Below are formation energies of 10 crystals that contain gold. We calculated them with Quantum ESPRESSO 7.5 at the PBEsol level. The mean atomic mass follows directly from each formula.

| crystal | formation energy (eV/atom) | mean atomic mass (u) |
|---|---|---|
| Au2HgN (P4/mmm) | 0.855 | 152.1 |
| Ag3Au (P4/mmm) | -0.033 | 130.1 |
| Au3Pd (Pmm2) | -0.047 | 174.3 |
| Na4MgAu (I422) | -0.081 | 52.2 |
| AgAuSn (I4mm) | -0.087 | 141.2 |
| CuAuSn2 (Pmma) | -0.116 | 124.5 |
| In2CuAu (P-3m1) | -0.122 | 122.5 |
| Ga2Cd4AgAuO8 (C2) | -0.997 | 63.9 |
| RbLaAu4O8 (I-4) | -1.042 | 81.4 |
| ScZr2AuO6 (I-42m) | -2.652 | 52.0 |

Au2HgN has the highest formation energy here (0.855 eV/atom). ScZr2AuO6 has the lowest (-2.652 eV/atom). The formation energy tends to follow the mean atomic mass. Higher values of one mostly come with higher values of the other. An example against the trend: In2CuAu has a mean atomic mass of 122.5 u, Na4MgAu one of 52.2 u. The formation energy of In2CuAu is -0.122 eV/atom, which is lower than -0.081 eV/atom for Na4MgAu.